We calculated band gaps for 14 crystals of two elements. The runs used PBEsol in FLEUR MaX-R8.1. Results are in the table. Geometry relaxation was done with a different method, HSE06, before these calculations. Note on the mass column: it is taken from the formula and was not calculated.

| crystal | band gap (eV) | mean atomic mass (u) |
|---|---|---|
| TeO2 (P4_12_12) | 3.0 | 53.2 |
| WO3 (P4/nmm) | 0.6 | 58.0 |
| ZnTe (P6_422) | 0.3 | 96.5 |
| ZrO2 (P2_1/c) | 3.6 | 41.1 |
| Li2O (Pnma) | 5.7 | 10.0 |
| Ta2O5 (C2/m) | 3.3 | 63.1 |
| BeS (P4_2/mnm) | 3.1 | 20.5 |
| GaN (rock salt) | 0.6 | 41.9 |
| Cu3P (ReO3 type) | 0.6 | 55.4 |
| PtS (P4_2/m) | 0.2 | 113.6 |
| Ga2O3 (R-3c) | 2.7 | 37.5 |
| Al2O3 (R-3c) | 6.2 | 20.4 |
| InP (wurtzite) | 0.6 | 72.9 |
| TlCl (rock salt) | 2.4 | 119.9 |

The trend is negative. Crystals whose mean atomic mass is higher usually show a smaller band gap. An exception: Ta2O5 has a higher mean atomic mass than GaN (63.1 u, 41.9 u), but a larger band gap (3.3 eV, 0.6 eV). The same kind of exception occurs for TlCl and WO3. TlCl has the higher mean atomic mass, 119.9 u compared with 58.0 u. Its band gap, however, is larger, 2.4 eV compared with 0.6 eV.

Band gaps from PBEsol are usually smaller than measured ones.